Here we compare defect formation energy and maximum shift of a host atom for 11 point defects in crystals that contain cobalt. The values come from calculations with MACE-MPA-0, run in MACE.

| crystal | crystal structure | defect | defect formation energy (eV) | max. shift of a host atom (Å) |
|---|---|---|---|---|
| Co3Ni3As4P2 | Cm | Co-on-P antisite (next to 3 Co and 2 Ni), cell of 24 atoms | 1.847 | 0.308 |
| CoPtSiGe | Pm | Co interstitial, cell of 33 atoms | 0.966 | 0.281 |
| TaNbCo4 | F-43m | Nb vacancy, cell of 23 atoms | 2.828 | 0.275 |
| Ti3Co3Si2Ge | P-62m | Ti-on-Si antisite, cell of 27 atoms | 2.762 | 0.151 |
| Al4Co3Ir | P4/mmm | Al-on-Co antisite (site 3 of 3), cell of 32 atoms | 1.794 | 0.118 |
| Th2Co17 | R-3m | Co vacancy (site 4 of 4), cell of 37 atoms | 1.375 | 0.110 |
| Co4SiGe | Pmc2_1 | Co-on-Si antisite, cell of 24 atoms | 2.038 | 0.086 |
| CoNiB2 | Amm2 | B vacancy (site 2 of 2), cell of 23 atoms | 0.411 | 0.075 |
| Al5Co2Ni3 | Cmmm | Ni-on-Al antisite (next to 6 Co and 2 Ni), cell of 40 atoms | 1.355 | 0.061 |
| Co3NiSi8 | Pm-3m | Ni-on-Co antisite, cell of 24 atoms | 0.296 | 0.032 |
| CoNi3 | Cu3Au type | H interstitial, cell of 33 atoms | 0.054 | 0.032 |

In most cases, the defect formation energy is higher when the maximum shift of a host atom is larger. This is a tendency, not a law. Not every crystal fits. The Co interstitial in CoPtSiGe has a larger maximum shift of a host atom than the Co-on-Si antisite in Co4SiGe (0.281 Å against 0.086 Å), but a lower defect formation energy (0.966 eV against 2.038 eV).